## Computed elastic constant C12, Young's modulus and elastic constant C33 for a set of crystals that contain oxygen

This section reports the elastic constant C12, Young's modulus and elastic constant C33 of 11 crystals that contain oxygen. The values were calculated with SevenNet 0.13.0, using SevenNet-l3i5. No calculation is involved in the mean atomic mass, which is determined by the formula.

```
crystal     structure  C12 (GPa)  mean atomic mass (u)  Young's modulus (GPa)  C33 (GPa)
KLi2AsO4        I-42m       41.5                  24.0                  71.94         61
BaSc2Si2O8        P-3       48.1                  31.6                  62.09         93
Ba2CdHgO4      P4/mmm       35.9                  81.5                  41.11         99
RuBiO3            R3m      122.4                  71.6                  75.33        102
TiFe2BiO6          R3      125.1                  46.5                  86.16        156
CsAlSiO4         P6_3       33.3                  36.0                 108.28        182
MgO            P6_3mc       96.9                  20.2                 123.99        193
CoSnO3            R32      129.6                  45.1                 121.05        198
TiAlGa2O6          R3      175.8                  31.0                 212.50        295
Ce3ZrO8        P4/mmm      177.2                  53.3                 200.75        359
GaInCu2O4       P-3m1       89.3                  47.0                 117.95        396
```

In general, the Young's modulus is higher where the elastic constant C33 is higher. Compare Ba2CdHgO4 and KLi2AsO4: the elastic constant C33 is higher for Ba2CdHgO4 (99 GPa against 61 GPa), whereas the Young's modulus of Ba2CdHgO4 is lower (41.11 GPa against 71.94 GPa). This does not follow the tendency. For GaInCu2O4 and MgO, the tendency is not followed either. GaInCu2O4 is found to have the higher elastic constant C33 of the two (396 GPa and 193 GPa, respectively), whereas the Young's modulus calculated for GaInCu2O4 (117.95 GPa) is lower than that calculated for MgO (123.99 GPa).